For 11 crystals that contain gallium I give here the volume per atom, density and band gap. The values come from my own calculations with WC, run in GPAW. The column of mean atomic mass needs no calculation, since the formula fixes it.

| crystal | structure | volume per atom (Å³) | density (g/cm³) | band gap (eV) | mean atomic mass (u) |
|---|---|---|---|---|---|
| GaBO3 | R-3c | 8.75 | 4.88 | 3.90 | 25.7 |
| AlGaO3 | R32 | 9.31 | 5.16 | 3.82 | 28.9 |
| ZnGa4CdO8 | F-43m | 11.10 | 6.25 | 1.87 | 41.8 |
| GaCuO2 | P6_3/mmc | 11.16 | 6.15 | 0.81 | 41.3 |
| AlGaB2P4 | P-42m | 15.72 | 3.20 | 0.58 | 30.3 |
| LuGa5Co | P4/mmm | 16.30 | 8.48 | 0.00 | 83.2 |
| Ga3As2P | I-4m2 | 22.18 | 4.87 | 0.72 | 65.0 |
| Ga4As3P | Amm2 | 22.38 | 4.96 | 0.59 | 66.8 |
| GaAlAs2 | R3m | 22.99 | 4.45 | 0.78 | 61.6 |
| Al3Ga3Sb2As3P | P31m | 24.27 | 4.50 | 0.89 | 65.8 |
| AlGaTeS2 | Cc | 25.14 | 3.81 | 1.90 | 57.7 |

I find the largest volume per atom for AlGaTeS2 and the smallest for GaBO3, at 25.14 Å³ and 8.75 Å³ respectively. A larger volume per atom mostly goes with a higher mean atomic mass in this table. The mean atomic mass of AlGaTeS2 is lower than that of LuGa5Co (57.7 u against 83.2 u), even though AlGaTeS2 has the larger volume per atom (25.14 Å³ against 16.30 Å³).